### A comparison of mean nearest-neighbour distance and Debye temperature among crystals that contain gallium

For each of 10 crystals that contain gallium, we calculated the mean nearest-neighbour distance and Debye temperature with MACE-MPA-0+D3(BJ), using MACE 0.3.16.

| crystal | mean nearest-neighbour distance (Å) | elastic Debye temperature (K) |
|---|---|---|
| Al3Ga2InAs4P2 (P1) | 2.408 | 346 |
| GaInCu2O4 (P2/m) | 1.908 | 388 |
| ScGaO3 (R-3) | 1.976 | 590 |
| ScGa3O6 (R-3) | 1.952 | 576 |
| ScGa3O6 (R32) | 1.955 | 575 |
| AlGa3In2Sb6 (Cm) | 2.677 | 221 |
| Al2GaIn5Sb2P6 (Pm) | 2.495 | 249 |
| Al2Ga2InSb5 (R3m) | 2.668 | 228 |
| Zn2AlGaIn2O8 (C2/m) | 1.999 | 504 |
| CaAl2Ga2O7 (P-1) | 1.821 | 467 |

On the whole, the higher the Debye temperature, the smaller the mean nearest-neighbour distance. ScGaO3 goes against the trend when set beside CaAl2Ga2O7. Its Debye temperature is higher, 590 K against 467 K, while its mean nearest-neighbour distance is larger, 1.976 Å against 1.821 Å.

Of all the crystals in the table, ScGaO3 has the highest Debye temperature (590 K) and AlGa3In2Sb6 has the lowest Debye temperature (221 K). Mean Debye temperature: 233 K for the 3 crystals that contain antimony, 492 K for all others.